# Computed volume per atom and degree of spin polarisation near the Fermi level of crystals that contain manganese

The table below lists volume per atom and degree of spin polarisation near the Fermi level for 14 crystals that contain manganese, all calculated with PBEsol in VASP 6.6.1.

```
crystal,volume per atom (Å³),degree of spin polarisation (%)
MnCo (CsCl type),11.07,80.2
MnAlFe2 (Heusler),10.98,78.9
MnW (CsCl type),13.08,54.0
Mn2Fe2Co (I4mm),10.91,45.6
MnTlCuN2 (P-4m2),15.51,43.4
ScHfMn4 (F-43m),13.44,41.2
Mn2SbAs (P-6m2),16.86,23.9
MnAu2GeS4 (I-42m),20.92,21.4
Mn2CoCuGe2 (P-6m2),12.15,12.9
Sr2MnBiO6 (Fm-3m),13.11,8.6
MnFe2CoB2 (Cm),8.54,2.7
MnFe6Ni (P4/mmm),10.91,2.6
MnFe3Co2 (P4/mmm),10.87,0.6
MnMo3P4 (P-6m2),13.51,0.6
```

For volume per atom, the range runs from 8.54 Å³ for MnFe2CoB2 up to 20.92 Å³ for MnAu2GeS4. We could not find any clear link between degree of spin polarisation near the Fermi level and volume per atom in these results. If we split the table, the 5 crystals that contain iron come to 10.44 Å³ on average for volume per atom, and the remaining ones to 14.41 Å³.